# Computed mean nearest-neighbour distance, density and minimum direct gap of crystals that contain zinc

In this experiment 11 crystals that contain zinc were calculated with AM05+U in VASP 6.6.1, and their mean nearest-neighbour distance, density and minimum direct gap are set out below.

| crystal | structure | mean nearest-neighbour distance (Å) | density (g/cm³) | minimum direct gap (eV) |
|---|---|---|---|---|
| ZnSiO3 | Amm2 | 1.6979 | 3.7 | 3.53 |
| ZnGeO3 | Amm2 | 1.8147 | 4.3 | 1.74 |
| ZnSnO3 | Amm2 | 1.9641 | 4.7 | 0.80 |
| Mg2ZnO3 | P-3m1 | 2.0986 | 4.8 | 3.73 |
| ZnS | R3m | 2.3062 | 4.3 | 2.69 |
| Zn2CdS3 | P3m1 | 2.3226 | 4.6 | 1.77 |
| MgZn3Se2S2 | P3m1 | 2.3651 | 4.3 | 1.96 |
| Zn2Hg2SeS3 | P3m1 | 2.4122 | 6.4 | 0.40 |
| ZnSe | zinc blende | 2.4173 | 5.5 | 1.89 |
| Zn2CdSe3 | P3m1 | 2.4499 | 5.6 | 1.03 |
| Zn2CdTe3 | P3m1 | 2.6493 | 5.8 | 1.06 |

Of the crystals in the table, Zn2Hg2SeS3 has the highest density, at 6.4 g/cm³, and ZnSiO3 the lowest, at 3.7 g/cm³. On the whole, the density is higher where the mean nearest-neighbour distance is larger. A departure from this is found for MgZn3Se2S2 and ZnSnO3. Although the mean nearest-neighbour distance of MgZn3Se2S2 is larger (2.3651 Å versus 1.9641 Å), its density is lower (4.3 g/cm³ versus 4.7 g/cm³). Each step down the group gives a higher value of density: Zn2CdS3 4.6 g/cm³, Zn2CdSe3 5.6 g/cm³, Zn2CdTe3 5.8 g/cm³. A mean density of 5.5 g/cm³ is found for the 4 crystals that contain selenium, and of 4.6 g/cm³ for the rest.